### Crystals that contain selenium: volume per atom and density

Listed are 15 crystals that contain selenium with their volume per atom and density, as calculated with PBE+D3(BJ) in VASP. The mean atomic mass is not a calculated result but follows from the chemical formula.

```
crystal,mean atomic mass (u),volume per atom (Å³),density (g/cm³)
Pt3Te5Se (R3),144.7,23.4,10.253
Ir2TeSe3 (P3m1),124.8,21.1,9.844
ZrNbW2Se8 (P3m1),98.6,21.2,7.710
Pt2SnSe3S3 (Cm),93.6,20.6,7.526
ZrPtTeSe3 (Cm),108.5,24.1,7.478
Hf2Se3S (P3m1),104.3,23.5,7.367
HgSnSe3 (P3m1),111.2,25.2,7.331
ZrHf2TeSe5 (Cm),107.9,25.1,7.123
Bi4Sb4Te5Se6S (Pm),123.3,29.2,7.013
ZrHf2Se2S4 (Cm),81.6,22.5,6.010
NbMoSe2S2 (P-6m2),68.5,19.1,5.940
BiSb3Se2S4 (Cm),86.0,24.9,5.735
Nb2Mo2SeS7 (P3m1),56.8,18.3,5.161
ZrSeS (P-6m2),67.4,22.9,4.888
Al4Se3S (Pm),47.1,23.8,3.294
```

Of the crystals listed, Pt3Te5Se has the highest density (10.253 g/cm³) and Al4Se3S the lowest density (3.294 g/cm³). Density and mean atomic mass tend to rise together, a higher density mostly going with a higher mean atomic mass. Although the density of ZrNbW2Se8 is higher than that of Bi4Sb4Te5Se6S (7.710 g/cm³ against 7.013 g/cm³), its mean atomic mass is lower (98.6 u against 123.3 u). In Bi4Sb4Te5Se6S the volume per atom is 29.2 Å³, against 21.2 Å³ in ZrNbW2Se8. This difference makes Bi4Sb4Te5Se6S less dense than ZrNbW2Se8, even though its atoms are heavier.